### Crystals of space group Immm and their formation energy and maximum atomic spin moment

The formation energy and maximum atomic spin moment given below for 14 crystals of space group Immm were obtained from PBEsol calculations performed with VASP.

```
crystal    formation energy (eV/atom)  max. spin moment of an atom (μB)
BaY2MnO5                       -2.930                             3.786
KNaCr2F8                       -2.652                             2.801
Ti2TaRuO8                      -2.593                             0.580
HfVSn2O8                       -2.355                             0.945
Ca2CoO3                        -2.354                             0.997
CrInF5                         -2.254                             3.657
Mg2NiO3                        -2.113                             1.418
Zr3V2N5                        -1.552                             1.111
Th2MnN3                        -1.521                             1.669
Mn2ZnS3                        -0.470                             3.869
Mn3Al4                         -0.053                             2.473
Mn3P4                          -0.031                             3.413
Fe3Co                          -0.016                             2.555
Ag2Mo                           0.597                             0.520
```

The maximum atomic spin moment and the formation energy do not appear to be correlated in any obvious way for these crystals. The formation energy ranges from -2.930 eV/atom for BaY2MnO5 to 0.597 eV/atom for Ag2Mo. The mean formation energy is -2.469 eV/atom for the 5 crystals that contain oxygen and -0.884 eV/atom for those that do not.